Point defects in crystals that contain iridium: calculated distance to the site's neighbours, change in volume per atom and density of states near the Fermi level

The table lists the distance to the site's neighbours, change in volume per atom and density of states near the Fermi level of 12 point defects in crystals that contain iridium, calculated with PBE in VASP.

| crystal | crystal structure | defect | mean distance to neighbours (Å) | change in volume (%) | DOS within 0.4 eV of the Fermi level (states/eV per atom) |
|---|---|---|---|---|---|
| IrO2 | P4_2/mnm | Al-doped, cell of 24 atoms | 1.9332 | -1.91 | 0.465 |
| HfNbIr2O8 | C2/m | 6.25% N | 2.0257 | 0.37 | 0.268 |
| Ir3WO8 | Cmmm | P-doped, cell of 24 atoms | 2.1237 | 4.03 | 0.402 |
| La2Pd3IrGe4 | P4mm | 25% Zn | 2.5485 | -0.14 | 0.635 |
| AlCu6Ir | P4/mmm | Ru-doped, cell of 32 atoms | 2.6164 | -0.09 | 0.383 |
| ScIr2 | cubic Laves | 25% Pt | 2.6253 | 1.00 | 0.850 |
| IrRu4 | P-3m1 | 4.17% Mn | 2.6645 | -0.58 | 0.894 |
| Ti2PtIrSi4 | Pm | 12.5% Sc | 2.6931 | 1.10 | 0.490 |
| HfIrSi2 | Pmn2_1 | Ga-doped, cell of 32 atoms | 2.7011 | 0.40 | 0.394 |
| AgIrRu2 | Pmmm | 12.5% Pd | 2.7951 | 0.45 | 1.138 |
| Al8Cu3Ir | C222 | 12.5% Zn | 2.9618 | 0.00 | 0.384 |
| Y5Ir3 | P4/ncc | Sc-doped, cell of 32 atoms | 3.0902 | -0.99 | 0.685 |

Within this table, the distance to the site's neighbours cannot be read from the change in volume per atom. Of all entries, P-doped Ir3WO8 has the largest change in volume per atom (4.03 %) and Al-doped IrO2 the smallest change in volume per atom (-1.91 %).